A comparison of volume per atom, longitudinal speed of sound, bulk modulus and density across crystals of space group P2_1/m

For 10 crystals of space group P2_1/m, the volume per atom, longitudinal speed of sound, bulk modulus and density were calculated with MACE-MPA-0, using MACE, and the results are collected in the following table.

| crystal | volume per atom (Å³) | longitudinal speed of sound (km/s) | bulk modulus (GPa) | density (g/cm³) |
|---|---|---|---|---|
| Li4H3IO3 | 14.4 | 3.713 | 19.1 | 2.2 |
| Pt2SiGe | 15.9 | 4.388 | 171.1 | 12.8 |
| Pd2SiGe | 15.5 | 4.784 | 125.3 | 8.4 |
| TiTaNb2Re4 | 16.0 | 5.494 | 301.2 | 15.0 |
| LaScO3 | 16.3 | 5.712 | 96.0 | 4.7 |
| Ni2SiGe | 12.9 | 5.817 | 149.6 | 7.0 |
| MnCrO4 | 10.6 | 6.307 | 103.2 | 4.5 |
| Ti2Ni2SiGe | 13.7 | 6.489 | 161.2 | 6.3 |
| Nb2Cr2CN | 11.5 | 8.004 | 299.7 | 7.6 |
| BeAl2O4 | 10.6 | 9.347 | 156.9 | 2.8 |

A larger volume per atom is, for the most part, accompanied by a lower longitudinal speed of sound. LaScO3 departs from this tendency. Its volume per atom is larger than that of Li4H3IO3 (16.3 Å³ against 14.4 Å³), yet its longitudinal speed of sound is higher (5.712 km/s against 3.713 km/s). BeAl2O4 stands at the upper end of the range, with a longitudinal speed of sound of 9.347 km/s, and Li4H3IO3 at the lower end, with 3.713 km/s. In the series Ni2SiGe 5.817 km/s, Pd2SiGe 4.784 km/s, Pt2SiGe 4.388 km/s, a single element is replaced by the next one down its group, and the longitudinal speed of sound falls at each step.